The table below lists the band gap and ionisation energy of 11 films that contain selenium, calculated with PBE0@PBE in GPAW 26.7.0. The crystal structures used in these calculations had previously been relaxed with r2SCAN.

```
crystal          crystal structure    film  band gap (eV)  ionisation energy (eV)
MgBeSe2(11-20)                P3m1   7.8 Å           4.70                    6.96
Zn2BeSeS2(010)                Imm2  11.1 Å           4.42                    6.90
MgZnSe2(11-20)                P3m1   8.3 Å           4.09                    7.07
Cd2TeSe(11-20)                P3m1   4.5 Å           3.63                    6.63
BaSe(001)                rock salt  10.0 Å           3.57                    5.22
Zn2CdSe3(11-20)               P3m1   6.1 Å           3.38                    6.73
SrSe(110)                rock salt  11.0 Å           3.26                    5.04
Rb2Se(110)            antifluorite  11.5 Å           3.09                    4.39
TlAgSe(010)                   Pnma   4.6 Å           2.37                    4.89
GeSnSeS(11-20)                 R3m   8.0 Å           2.07                    5.44
TlSe(101)                   I4/mcm  10.8 Å           1.95                    5.64
```

Among these crystals, MgZnSe2(11-20) has the highest ionisation energy, at 7.07 eV, and Rb2Se(110) the lowest, at 4.39 eV. A crystal with a larger band gap usually also has a higher ionisation energy, with some exceptions. SrSe(110) and TlSe(101) run against this tendency. SrSe(110) has the larger band gap of the two (3.26 eV and 1.95 eV), while its ionisation energy is lower (5.04 eV and 5.64 eV). Likewise, Rb2Se(110) has a larger band gap than GeSnSeS(11-20) (3.09 eV versus 2.07 eV), while its ionisation energy is lower, at 4.39 eV against 5.44 eV. Cd2TeSe(11-20) and BaSe(001) differ little in band gap (3.63 eV and 3.57 eV) but markedly in ionisation energy (6.63 eV and 5.22 eV). Averaged over the 3 crystals that contain zinc, the ionisation energy is 6.90 eV. For the remaining crystals the mean is 5.53 eV.